## Table of gap between filled and empty levels and maximum atomic spin moment for point defects in crystals that contain zirconium

Using VASP 6.6.1 at the r2SCAN+rVV10 level, the gap between filled and empty levels and maximum atomic spin moment were obtained for 7 point defects in crystals that contain zirconium. They are listed below. The geometries used here come from relaxations with PBEsol.

```
crystal	crystal structure	defect	gap between filled and empty levels (eV)	max. spin moment of an atom (μB)
ZrSi3Ge2N8	Pm	N vacancy (site 8 of 8), cell of 41 atoms	0.000	0.2
ZrHfO4	P2_1/c	Zr vacancy, cell of 35 atoms	0.000	0.5
Zr2SiGeO8	I-4	Zr vacancy (site 2 of 2), cell of 23 atoms	0.000	0.7
ZrHf2SnO8	Pmmm	Hf vacancy (site 2 of 2), cell of 23 atoms	0.031	0.6
ZrHfSi2O8	I-4m2	Si vacancy (site 1 of 2), cell of 35 atoms	0.077	0.8
ZrTiO4	Pmc2_1	6.25% P	1.192	0.4
ZrHfGe2O8	I-4	N-doped, cell of 24 atoms	1.664	0.6
```

The extremes of maximum atomic spin moment are the Si vacancy in ZrHfSi2O8 with 0.8 μB and the N vacancy in ZrSi3Ge2N8 with 0.2 μB. Across this table, the gap between filled and empty levels gives no clear guide to the maximum atomic spin moment. Crystals that contain hafnium (4 of them) have an average maximum atomic spin moment of 0.6 μB, and the others one of 0.4 μB.